**Calculated elastic constant C44 and Young's modulus of crystals of space group P3m1 that contain carbon**

MACE-MPA-0 calculations performed in MACE provide the elastic constant C44 and Young's modulus of the 13 crystals of space group P3m1 that contain carbon collected here.

```json
[
  {"crystal": "Si20SnC3", "C44 (GPa)": 33, "Young's modulus (GPa)": 89.7},
  {"crystal": "CdSiTeC", "C44 (GPa)": 11, "Young's modulus (GPa)": 34.4},
  {"crystal": "SnPb3C4", "C44 (GPa)": 36, "Young's modulus (GPa)": 107.9},
  {"crystal": "Si7PbC8", "C44 (GPa)": 108, "Young's modulus (GPa)": 326.7},
  {"crystal": "NbSi4C5", "C44 (GPa)": 81, "Young's modulus (GPa)": 260.8},
  {"crystal": "GeSnPb7C7", "C44 (GPa)": 5, "Young's modulus (GPa)": 43.2},
  {"crystal": "Ge7C", "C44 (GPa)": 33, "Young's modulus (GPa)": 90.8},
  {"crystal": "Zr3Ta2CrC6", "C44 (GPa)": 181, "Young's modulus (GPa)": 435.1},
  {"crystal": "V2GeSnC2", "C44 (GPa)": 32, "Young's modulus (GPa)": 74.2},
  {"crystal": "Si3PbC4", "C44 (GPa)": 75, "Young's modulus (GPa)": 249.6},
  {"crystal": "Si11C", "C44 (GPa)": 42, "Young's modulus (GPa)": 118.3},
  {"crystal": "HfMo2SiC2", "C44 (GPa)": 85, "Young's modulus (GPa)": 220.4},
  {"crystal": "HfW2Mo3C6", "C44 (GPa)": 105, "Young's modulus (GPa)": 389.7}
]
```

Young's modulus and elastic constant C44 are positively correlated in this set: crystals whose Young's modulus is higher mostly have a higher elastic constant C44. NbSi4C5 and HfMo2SiC2 run counter to this tendency. With 260.8 GPa, NbSi4C5 has a higher Young's modulus than HfMo2SiC2 with 220.4 GPa, but a lower elastic constant C44: 81 GPa compared with 85 GPa. Separating the 4 crystals that contain tin from the others gives mean Young's moduli of 78.8 GPa and 236.2 GPa, respectively. With 435.1 GPa, Zr3Ta2CrC6 has the highest Young's modulus of all entries, whereas the Young's modulus of CdSiTeC, 34.4 GPa, is the lowest.